**Minimum optical phonon frequency and volume per atom for a set of crystals that contain mercury**

We consider here 19 crystals that contain mercury, whose minimum optical phonon frequency and volume per atom were computed with Stillinger-Weber in LAMMPS 22 Jul 2025 and are listed in the table that follows.

```
crystal              min. optical phonon at Γ (cm⁻¹)  volume per atom (Å³)
Zn3Hg5Se7S (R3m)                                  18                25.594
Zn5HgTe6 (P3m1)                                   24                29.211
Cd7HgTe2S6 (P3m1)                                 26                26.905
Hg4Te3Se (P3m1)                                   26                32.244
Zn3Hg2Se2S3 (R3m)                                 32                22.878
Zn2Hg6Te6SeS (R3m)                                39                30.364
CdHg2Se3 (P3m1)                                   41                27.992
Zn5CdHg2Se8 (Pm)                                  41                24.569
Hg5Te3Se2 (Cm)                                    42                31.382
HgZnTe2 (R3m)                                     45                30.882
Zn2Hg2Te2SeS (Pmm2)                               46                27.180
ZnHg2Te2S (Imm2)                                  47                28.558
Hg4Se3S (Cm)                                      47                27.345
CdHg4Te4Se (I-4)                                  53                32.577
Zn3HgS4 (P-4m2)                                   54                21.036
ZnHgTeSe (P3m1)                                   57                27.690
Hg3SeS2 (Imm2)                                    60                26.083
CdHgS2 (R3m)                                      74                24.982
Cd3HgSe4 (P-43m)                                  83                27.802
```

Knowing the minimum optical phonon frequency of a crystal in this set would tell one little about its volume per atom. The minimum optical phonon frequency ranges from 18 cm⁻¹ for Zn3Hg5Se7S to 83 cm⁻¹ for Cd3HgSe4.